### Debye temperature and mean nearest-neighbour distance for crystals of space group R3m that contain phosphorus

Each row is one of 19 crystals of space group R3m that contain phosphorus. The columns hold Debye temperature and mean nearest-neighbour distance. The values come from PET-OMat-S calculations run in UPET. These calculations do not show whether each crystal can be made. Some of them exist only on paper.

```
crystal      elastic Debye temperature (K)  mean nearest-neighbour distance (Å)
AlB4P4N                                977                                 1.89
GaBP2                                  579                                 2.08
InBP2                                  405                                 2.13
Al3B2P5                                626                                 2.14
ZnPtP2                                 149                                 2.32
Al2Ga3As2P3                            401                                 2.41
ZnGeAsP                                267                                 2.41
AlGa2In2P5                             362                                 2.42
Al4InAs2P3                             400                                 2.42
Al5As3P2                               430                                 2.43
Ga5Sb2P3                               306                                 2.44
Ga7Sb3P4                               306                                 2.46
Y2ZnP2Br2                              187                                 2.58
Al3Ga2Sb4P                             287                                 2.59
In4As3P                                248                                 2.64
In2SbP                                 213                                 2.66
BaHfPCl                                199                                 2.77
SrZrPI                                 230                                 2.84
NaBiPI                                 183                                 2.96
```

The Debye temperature ranges from 149 K for ZnPtP2 to 977 K for AlB4P4N. Crystals with a larger mean nearest-neighbour distance mostly have a lower Debye temperature. Al3Ga2Sb4P and ZnPtP2 run against this tendency. The mean nearest-neighbour distance of Al3Ga2Sb4P is larger, at 2.59 Å against 2.32 Å. Yet its Debye temperature is higher, at 287 K against 149 K. The mean Debye temperature is 647 K for the 4 crystals that contain boron. For the remaining crystals it is 278 K.